### Computed lattice parameter a, lattice parameter b and density for a set of crystals of space group Pmn2_1 that contain fluorine

We compute the lattice parameter a, lattice parameter b and density of 6 crystals of space group Pmn2_1 that contain fluorine with PET-MAD-S 1.6, using UPET, and collect the results in the table below.

\begin{tabular}{lrrr}
\hline
crystal & a (Å) & b (Å) & density (g/cm³) \\
\hline
Ca2Cl3F & 3.9096 & 6.984 & 2.7 \\
CaMgF4 & 3.5170 & 5.734 & 3.5 \\
SrMgF4 & 3.7229 & 5.982 & 4.2 \\
BaSrF4 & 3.9410 & 6.518 & 5.1 \\
MgPbF4 & 3.7973 & 6.032 & 6.6 \\
AgBiF4 & 3.7103 & 6.355 & 7.6 \\
\hline
\end{tabular}

A larger lattice parameter b mostly goes with a larger lattice parameter a in this set. Ca2Cl3F and BaSrF4 illustrate a departure: the lattice parameter b is 6.984 Å for Ca2Cl3F and 6.518 Å for BaSrF4, but the lattice parameter a of Ca2Cl3F (3.9096 Å) is smaller than that of BaSrF4 (3.9410 Å).